Here we look at 15 point defects in crystals that contain phosphorus. Their maximum shift of a host atom, defect formation energy and outward shift of the neighbours were calculated with MACE-MPA-0, using MACE, and are collected in the table.

| crystal | crystal structure | defect | max. shift of a host atom (Å) | defect formation energy (eV) | mean outward shift of neighbours (Å) |
|---|---|---|---|---|---|
| GaNi7P2 | I4/mmm | Ni vacancy (12-fold site), cell of 49 atoms | 0.04 | 0.96 | −0.01 |
| CaMnCoP2 | I-4m2 | Co-on-Mn antisite, cell of 25 atoms | 0.04 | 0.10 | 0.02 |
| NbP | I4_1md | Nb vacancy, cell of 35 atoms | 0.06 | 1.05 | −0.05 |
| CaNi2P2 | I4/mmm | Ni vacancy, cell of 24 atoms | 0.07 | 0.88 | 0.02 |
| Mo3PC2 | R32 | C vacancy, cell of 23 atoms | 0.07 | 0.63 | 0.05 |
| Ga2AsP | R3m | P-on-As antisite, cell of 28 atoms | 0.08 | −0.20 | −0.07 |
| Al2AsP | P3m1 | As-on-P antisite, +1.2% biaxial strain in the (0001) plane, cell of 36 atoms | 0.08 | 0.22 | 0.07 |
| SiP | – | Si-on-P antisite (site 3 of 3), sheet, cell of 36 atoms | 0.08 | 1.41 | −0.01 |
| AlGaIn2P4 | Pmm2 | Ga vacancy, cell of 31 atoms | 0.11 | 3.02 | −0.10 |
| AlGa3AsP3 | P3m1 | Al-on-P antisite (next to 1 Al and 3 Ga), cell of 32 atoms | 0.12 | 2.18 | 0.08 |
| GaIn5P6 | P-4m2 | Ga-on-In antisite (site 3 of 3), cell of 24 atoms | 0.14 | −0.29 | −0.14 |
| B12AsP | R3m | B-on-P antisite, cell of 56 atoms | 0.17 | 2.03 | −0.13 |
| B2PN | P3m1 | B vacancy (4-fold site), cell of 35 atoms | 0.23 | 0.75 | 0.19 |
| LaFe4P12 | Im-3 | P vacancy, cell of 33 atoms | 0.24 | 2.86 | 0.13 |
| Al2InAsP2 | Imm2 | As vacancy, cell of 29 atoms | 0.56 | 2.15 | −0.20 |

The largest outward shift of the neighbours in the table is that of the B vacancy in B2PN, at 0.19 Å. At the other end stands the As vacancy in Al2InAsP2, with −0.20 Å. The maximum shift of a host atom does not follow the outward shift of the neighbours in any clear way for these crystals. Averaged over the 3 crystals that contain indium, the outward shift of the neighbours is −0.15 Å, against 0.02 Å for the remaining crystals.